Overview of the volume per atom and density of crystals that contain aluminium

For 13 crystals that contain aluminium, I calculated the volume per atom and density with PBEsol as implemented in VASP. The results are collected in the following table. I derived the mean atomic mass from the chemical formula, not from the calculations.

```
crystal     structure  volume per atom (Å³)  mean atomic mass (u)  density (g/cm³)
YAlRh            Pnma                  18.6                    73             6.50
AlIn             Cmmm                  21.2                    71             5.56
ScAl2As3        P-3m1                  18.7                    54             4.79
GaAlN2             P1                  10.9                    31             4.75
Al2Cu             P-1                  14.3                    39             4.55
Al3InN4            Pm                  11.6                    31             4.50
Ti2Al           P-3m1                  16.2                    41             4.20
Al2Cu              P1                  15.9                    39             4.09
Al3Cu           P-4m2                  14.8                    36             4.05
AlN         NiAs type                   8.4                    20             4.03
TiAl          WC type                  16.2                    37             3.83
AlP         CsCl type                  14.8                    29             3.26
ScAl2     cubic Laves                  17.9                    33             3.06
```

In general, the mean atomic mass is higher where the volume per atom is larger, though not in every case. The tendency does not hold for ScAl2 and Al2Cu (P-1). The volume per atom of ScAl2 is larger (17.9 Å³, against 14.3 Å³ for Al2Cu (P-1)). Its mean atomic mass is lower (33 u, against 39 u). I find a mean volume per atom of 10.3 Å³ for the 3 crystals that contain nitrogen, and 16.9 Å³ for the rest. In this set, the volume per atom is largest for AlIn and smallest for AlN.